**Table: substitution energy, change in volume per atom and distance to the site's neighbours of carbon-doped crystals that contain nitrogen**

This entry records the substitution energy, change in volume per atom and distance to the site's neighbours of 8 carbon-doped crystals that contain nitrogen. The values came from MACE-MPA-0 calculations run in MACE.

```
crystal	crystal structure	defect	substitution energy (eV)	change in volume (%)	mean distance to neighbours (Å)
GaB2N3	Imm2	C-doped, cell of 30 atoms	2.5	1.02	1.63
Ti2NbN3	P-3m1	C-doped, cell of 24 atoms	1.5	0.13	2.12
GaAl3N4	Pm	C-doped, cell of 32 atoms	3.3	0.30	1.93
Ge3N4	Fd-3m	C-doped, cell of 28 atoms	2.2	0.80	1.96
Si5GeN8	R-3m	C-doped, cell of 28 atoms	2.7	0.98	1.89
In2PN	P3m1	C-doped, cell of 36 atoms	1.5	0.07	2.25
Ge2SiN4	I-42d	C-doped, cell of 28 atoms	2.2	0.70	1.87
Ti2InN	P6_3/mmc	C-doped, cell of 32 atoms	1.5	0.35	2.12
```

The change in volume per atom was largest for C-doped GaB2N3 (1.02 %) and smallest for C-doped In2PN (0.07 %). The table showed a tendency for the change in volume per atom to be smaller in crystals whose distance to the site's neighbours was larger.

One case ran the other way: C-doped Ge3N4, with the larger distance to the site's neighbours (1.96 Å against 1.93 Å for C-doped GaAl3N4), had a change in volume per atom of 0.80 %, larger than the 0.30 % of C-doped GaAl3N4. Averaged over the 3 crystals that contain germanium, the change in volume per atom was 0.83 %, against 0.37 % for the rest. Each defect was neutral, and its energy referred to exchange of atoms with the pure elements.